The table below lists the Poisson's ratio, shear modulus, minimum optical phonon frequency and longitudinal speed of sound of 9 crystals of space group C2/m that contain ruthenium, all calculated with PET-OMat-S in UPET.

```
crystal    Poisson's ratio  shear modulus (GPa)  min. optical phonon at Γ (cm⁻¹)  longitudinal speed of sound (km/s)
Sr3Ru2S7             0.357                   20                           -104.1                               4.492
NiPtRu2              0.298                  122                            110.8                               5.512
Ru3OsSb8             0.249                   71                             66.5                               4.784
Co2RhRu              0.224                  122                            126.2                               5.667
Co2IrRu              0.218                  144                            127.6                               5.442
Cu3Ru                0.340                   61                            105.7                               5.098
Ni3RuSi8             0.380                   41                             89.6                               6.498
Rh2Ru5               0.247                  171                            126.9                               6.467
Na2CoRuO4            0.306                   42                            143.0                               5.431
```

The highest shear modulus here belongs to Rh2Ru5, at 171 GPa. The lowest shear modulus belongs to Sr3Ru2S7, at 20 GPa. Crystals with a higher shear modulus mostly have a lower Poisson's ratio, though not in every case. It doesn't hold for NiPtRu2 and Ru3OsSb8. With 122 GPa against 71 GPa, NiPtRu2 has the higher shear modulus of the two, yet its Poisson's ratio (0.298) is higher than that of Ru3OsSb8 (0.249).

One thing to keep in mind with these phonon frequencies: the negative ones stand for imaginary frequencies, which point to the structure being unstable in this form.